Here we collect 16 crystals of space group I4/mmm that contain tungsten and their basal-plane Drude plasma energy and lattice parameter a. Every value was calculated with r2SCAN, using the unnamed plane-wave code.

```
crystal  basal-plane Drude plasma energy (eV)  a (Å)
VW2                                     7.023   3.11
Nb2W3                                   7.350   3.21
WMo2                                    7.948   3.16
Pd2W                                    2.015   3.30
TiW2                                    6.811   3.16
Nb2W                                    7.962   3.24
WGe2                                    2.581   3.32
W2Mo3                                   7.875   3.16
Pt3W                                    5.682   3.89
W2Mo                                    7.690   3.16
W2Ge3                                   4.896   3.25
Al3W2                                   4.668   3.34
TaW2                                    6.802   3.20
W3Mo2                                   7.680   3.16
Ta3W2                                   7.574   3.24
CuRuW2                                  5.880   3.80
```

In terms of basal-plane Drude plasma energy, Pd2W sits at the low end with 2.015 eV and Nb2W at the high end with 7.962 eV. There is a rough trend that the basal-plane Drude plasma energy is lower where the lattice parameter a is larger. Nb2W and VW2 go the other way. Although the lattice parameter a of Nb2W (3.24 Å) is larger than that of VW2 (3.11 Å), the basal-plane Drude plasma energy of Nb2W (7.962 eV) is higher than that of VW2 (7.023 eV). For W2Ge3 and Ta3W2 the lattice parameter a is nearly the same (3.25 Å vs. 3.24 Å), but the basal-plane Drude plasma energy differs noticeably (4.896 eV vs. 7.574 eV). The 4 crystals that contain molybdenum have a mean basal-plane Drude plasma energy of 7.798 eV, the others one of 5.770 eV.